The table lists the effective hole mass, effective electron mass and band gap of 11 crystals of three elements, calculated with WC in FLEUR. The geometries come from an earlier relaxation with r2SCAN. The mean atomic mass is not a computed result. It follows from the chemical formula.

\begin{tabular}{lrrrrr}
\hline
crystal & structure & hole mass (mₑ) & electron mass (mₑ) & band gap (eV) & mean atomic mass (u) \\
\hline
Ge6Te5Se & Cm & 0.255 & 0.25 & 0.4 & 96.06 \\
LaTlTe2 & R-3m & 0.291 & 0.78 & 1.1 & 149.62 \\
Sr2CaTe3 & P-3m1 & 0.331 & 0.35 & 1.6 & 99.69 \\
Sr3AsBr3 & Pm-3m & 0.355 & 0.39 & 1.5 & 82.50 \\
Sr2CaSe3 & P-3m1 & 0.403 & 0.39 & 2.1 & 75.37 \\
LaTlS2 & R-3m & 0.423 & 0.92 & 2.0 & 101.85 \\
TiAl2Ru & F-43m & 0.610 & 0.42 & 0.5 & 50.73 \\
K3TeF & Pm-3m & 0.674 & 0.27 & 2.4 & 52.78 \\
LiAlS2 & P6\_3/mmc & 0.788 & 0.50 & 1.9 & 24.51 \\
ScAlO3 & R-3c & 0.903 & 2.16 & 4.0 & 23.99 \\
K3SF & Pm-3m & 0.979 & 0.33 & 2.4 & 33.67 \\
\hline
\end{tabular}

- At the two ends of the range in effective electron mass stand ScAlO3, with 2.16 mₑ, and Ge6Te5Se, with 0.25 mₑ.
- The data give no clear trend of effective electron mass with effective hole mass.
- For the 3 entries that contain aluminium, the mean effective electron mass comes to 1.03 mₑ. For the rest it is 0.46 mₑ.